Calculations with PBEsol in VASP 6.6.1 yield the distance to the site's neighbours, change in volume per atom and maximum atomic spin moment of 7 titanium-doped crystals that contain antimony, which the table collects.

```
crystal      crystal structure                      defect  mean distance to neighbours (Å)  change in volume (%)  max. spin moment of an atom (μB)
Al4InSb5                   R3m  Ti-doped, cell of 30 atoms                            2.699                   0.4                             0.794
MnAuSb            half-Heusler  Ti-doped, cell of 24 atoms                            2.756                   0.1                             4.069
AlGaIn2Sb4               P-4m2  Ti-doped, cell of 32 atoms                            2.691                   0.6                             0.735
Li2TaSbO6                   R3  Ti-doped, cell of 40 atoms                            1.968                  −0.5                             0.139
Ta3SbO10                    Pm  Ti-doped, cell of 28 atoms                            1.882                   2.5                             0.212
Al2In2Sb3As               Pmm2  Ti-doped, cell of 32 atoms                            2.612                  −0.8                             0.768
AlSb                  wurtzite  Ti-doped, cell of 36 atoms                            2.696                   0.4                             0.807
```

The maximum atomic spin moment ranges from 0.139 μB for Ti-doped Li2TaSbO6 to 4.069 μB for Ti-doped MnAuSb. As a tendency, the maximum atomic spin moment is larger in those crystals whose distance to the site's neighbours is larger. Compare Ti-doped Al4InSb5 and Ti-doped AlSb: the first has the larger distance to the site's neighbours, 2.699 Å against 2.696 Å, but its maximum atomic spin moment is smaller, 0.794 μB against 0.807 μB.